### Crystals of space group Cm and their formation energy and net spin moment per atom

Below you'll find formation energy and net spin moment per atom for 9 crystals of space group Cm. These are calculated values. I used VASP 6.6.1 with PBEsol. The mean atomic mass is not a result of the runs. It comes from the formula.

```
crystal      mean atomic mass (u)  formation energy (eV/atom)  net moment per atom (μB)
Ti3VO8                         27                     -2.9626                     0.083
VMn2PO7                        28                     -2.0987                     0.909
TiV2RuO8                       32                     -2.2837                     0.023
MnCoB                          42                     -0.3716                     0.675
Co2WSnO7                       48                     -1.3711                     0.545
CaMnSeS                        52                     -1.1981                     0.000
Fe2Co3Ni6Ru                    62                      0.0528                     0.986
TaCo3Cu2                       81                      0.0840                     0.379
CrCdTe2                       105                      0.0324                     0.000
```

I split the table. The 4 crystals that contain cobalt average 0.646 μB in net spin moment per atom. The remaining ones average 0.203 μB. There is no clear trend between net spin moment per atom and mean atomic mass in these crystals.